Poisson's ratio, longitudinal speed of sound and density for crystals with the cubic perovskite structure

Below you will find 10 crystals with the cubic perovskite structure, each with its Poisson's ratio, longitudinal speed of sound and density. These numbers were calculated, not measured: the method is optB88-vdW, and the program is CP2K 2026.2.

| crystal | Poisson's ratio | longitudinal speed of sound (km/s) | density (g/cm³) |
|---|---|---|---|
| CaTiO3 | 0.255 | 9.162 | 3.9 |
| MgSnO3 | 0.281 | 7.049 | 4.8 |
| SrTiO3 | 0.237 | 8.096 | 5.0 |
| CaSnO3 | 0.246 | 7.054 | 5.1 |
| SrSnO3 | 0.226 | 6.515 | 6.0 |
| BaSnO3 | 0.188 | 5.930 | 6.8 |
| PbZrO3 | 0.281 | 5.874 | 7.8 |
| PbTiO3 | 0.271 | 6.143 | 8.0 |
| SnPbO3 | 0.251 | 5.279 | 8.7 |
| HfPbO3 | 0.268 | 5.401 | 10.2 |

- The highest density belongs to HfPbO3 (10.2 g/cm³), and the lowest to CaTiO3 (3.9 g/cm³).
- Crystals with a higher density mostly have a lower longitudinal speed of sound.
- The trend is not followed by SrTiO3 and MgSnO3. The density of SrTiO3 is higher (5.0 g/cm³, against 4.8 g/cm³ for MgSnO3), while the longitudinal speed of sound of SrTiO3, at 8.096 km/s, is higher than the 7.049 km/s of MgSnO3.
- Averaged over the 4 crystals that contain lead, the density is 8.7 g/cm³. Over all the others, it is 5.3 g/cm³.